# Crystals that contain strontium: density and volume per atom

Calculations with PBE in the unnamed code provided the density and volume per atom of the 9 crystals that contain strontium in the table. The mean atomic mass in the table is determined by the composition alone and is not an output of the calculations.

```
crystal               mean atomic mass (u)  density (g/cm³)  volume per atom (Å³)
SrRhB3 (Cmmm)                         44.6              5.2                 14.30
SrO (NiAs type)                       51.8              5.0                 17.30
Sr3RuO (P4/nmm)                       76.0              4.9                 25.51
Sr2Cl3 (P-3m1)                        56.3              3.3                 28.11
Sr3BiN (Pm-3m)                        97.2              5.6                 28.95
SrTe7 (R-3m)                         122.6              5.0                 40.42
Sr3Br (P4/mmm)                        85.7              2.9                 48.34
Sr2Ca (P6/mmm)                        71.8              2.4                 50.34
Sr2Ca (antifluorite)                  71.8              1.9                 62.83
```

- A larger volume per atom is mostly accompanied by a lower density in this table.
- An exception is Sr3BiN: its volume per atom is larger than that of SrO (28.95 Å³ against 17.30 Å³), yet its density is higher (5.6 g/cm³ against 5.0 g/cm³).
- The larger volume per atom of Sr3BiN does not make it less dense than SrO, because its mean atomic mass of 97.2 u is sufficiently higher than the 51.8 u of SrO.
- A further exception is SrTe7: its volume per atom of 40.42 Å³ is larger than that of Sr2Cl3 (28.11 Å³), yet its density of 5.0 g/cm³ is higher than that of Sr2Cl3 (3.3 g/cm³).
- Although the volume per atom of SrTe7 exceeds that of Sr2Cl3, its density is higher. This follows from the heavier atoms of SrTe7, with a mean atomic mass of 122.6 u against 56.3 u.
- Of the crystals in the table, Sr3BiN has the highest density (5.6 g/cm³) and Sr2Ca (antifluorite) the lowest density (1.9 g/cm³).